Table of formation energy, shear modulus, volume per atom and elastic constant C12 for crystals that contain tantalum

The formation energy, shear modulus, volume per atom and elastic constant C12 shown here for 10 crystals that contain tantalum come from PET-OMat-S calculations run in UPET.

| crystal | formation energy (eV/atom) | shear modulus (GPa) | volume per atom (Å³) | C12 (GPa) |
|---|---|---|---|---|
| TaSi3Ge4 (P-43m) | 0.40 | 26.95 | 23.265 | 54.47 |
| HfTaSi (P3_212) | -0.30 | 73.15 | 17.782 | 97.51 |
| TiTa3Si4 (Pm-3m) | -0.17 | 42.00 | 16.981 | 45.47 |
| TaAl10Re (P312) | -0.19 | 89.49 | 15.577 | 54.86 |
| TiTaIr2 (P4/mmm) | -0.73 | 93.58 | 15.566 | 137.38 |
| TaAl10Fe (P312) | -0.13 | 67.86 | 15.359 | 59.98 |
| TaNb3Co8 (R3m) | -0.17 | 113.00 | 12.641 | 132.74 |
| Ta3AlNi8 (R3m) | -0.28 | 84.81 | 12.628 | 156.05 |
| Ta4WCN4 (P3m1) | -0.86 | 195.41 | 10.947 | 187.31 |
| Ta2NbV3N6 (P-6) | -1.08 | 157.07 | 10.627 | 222.52 |

- The highest elastic constant C12 in the table belongs to Ta2NbV3N6 (222.52 GPa), the lowest to TiTa3Si4 (45.47 GPa).
- As a rule, a larger volume per atom goes with a lower elastic constant C12 in this table, though not in every case.
- Not every pair follows this. For HfTaSi, the volume per atom is larger than for TaAl10Re (17.782 Å³ against 15.577 Å³), but the elastic constant C12 is higher (97.51 GPa against 54.86 GPa).
- Elastic constant C12 averages 65.82 GPa among the 3 crystals that contain silicon and 135.83 GPa among the others.